On the volume per atom and lattice parameter b of crystals of space group Immm that contain selenium

We consider here 11 crystals of space group Immm that contain selenium, whose volume per atom and lattice parameter b were computed with WC in SIESTA and are listed in the table that follows.

```
crystal       volume per atom (Å³)   b (Å)
Pb3TeSe2                     30.68  6.2768
Sn3TeSe2                     28.71  6.1408
GaIn3Te3Se                   27.56  6.0853
AlGaIn2Te3Se                 26.56  6.0003
Hg2PbTeSe2                   26.39  6.1385
Al2GaInTe3Se                 25.10  5.8877
Cd3TeSe2                     24.27  5.8131
Ge2SnSe3                     24.06  5.7802
MgHg2TeSe2                   23.84  5.8088
Al3GaTe3Se                   23.81  5.7793
ZnHg2TeSe2                   22.91  5.6995
```

The lattice parameter b ranges from 5.6995 Å for ZnHg2TeSe2 to 6.2768 Å for Pb3TeSe2. Taken as a whole, the table shows the lattice parameter b increasing with the volume per atom, albeit not in every case. The tendency does not hold for GaIn3Te3Se and Hg2PbTeSe2. Although the volume per atom of GaIn3Te3Se is larger (27.56 Å³ as against 26.39 Å³), its lattice parameter b of 6.0853 Å is smaller than the 6.1385 Å of Hg2PbTeSe2.